Calculated values of band gaps are reported here for 10 crystals of two elements. They were obtained with VASP 6.6.1 at the r2SCAN50 level. The mean atomic mass is fixed by the chemical formula and is therefore not a result of the calculations.

```
crystal    structure  mean atomic mass (u)  band gap (eV)
PbTe       rock salt                167.40            2.9
CdTe     zinc blende                120.00            3.8
PbS        rock salt                119.63            2.8
MgTe        wurtzite                 75.95            5.6
NaI      zinc blende                 74.95            7.2
CdS         wurtzite                 72.23            4.8
CaSe       rock salt                 59.52            5.5
KBr        rock salt                 59.50            8.3
CaS        rock salt                 36.07            6.0
NaCl       rock salt                 29.22            9.6
```

The values of band gap span the interval between 2.8 eV, for PbS, and 9.6 eV, for NaCl. In most cases, a crystal whose band gap is larger has a mean atomic mass that is lower.

MgTe and CdS depart from this trend: MgTe has the larger band gap (5.6 eV against 4.8 eV), yet its mean atomic mass is higher (75.95 u against 72.23 u). The 3 crystals that contain tellurium have a mean band gap of 4.1 eV, compared with 6.3 eV for the remainder.